Using PBEsol in VASP 6.6.1, the onset of strong absorption and refractive index were calculated for 10 crystals that contain titanium, and these values make up the table below.

| crystal | onset of absorption above 10 per μm (eV) | long-wavelength refractive index |
|---|---|---|
| Ba2ZrTiO6 (P4/mmm) | 3.03 | 2.388 |
| TiGeO3 (cubic perovskite) | 2.73 | 3.120 |
| TiO2 (I4_1/amd) | 3.01 | 2.591 |
| CaTiO3 (cubic perovskite) | 2.70 | 2.517 |
| Ca2ZrTiO6 (P4/mmm) | 3.32 | 2.314 |
| Ba2HfTiO6 (P4/mmm) | 3.05 | 2.366 |
| SrTiO3 (cubic perovskite) | 2.60 | 2.522 |
| PbTiO3 (cubic perovskite) | 2.61 | 2.939 |
| BaTiO3 (P4mm) | 2.72 | 2.490 |
| TiSnO3 (P4mm) | 2.38 | 2.662 |

Of all the crystals in the table, Ca2ZrTiO6 has the highest onset of strong absorption at 3.32 eV, while TiSnO3 has the lowest onset of strong absorption at 2.38 eV. Crystals with a higher onset of strong absorption tend to have a lower refractive index, although this is a general tendency and not a strict rule. One exception can be seen when comparing TiGeO3 with SrTiO3. Although TiGeO3 has the higher onset of strong absorption (2.73 eV against 2.60 eV), its refractive index of 3.120 is higher than that of SrTiO3, which is 2.522. TiGeO3 and BaTiO3 have nearly the same onset of strong absorption (2.73 eV and 2.72 eV), but their refractive index differs clearly, being 3.120 for TiGeO3 and 2.490 for BaTiO3.

Calculations like these do not establish whether all of the crystals can be made in practice, and some of them exist only on paper.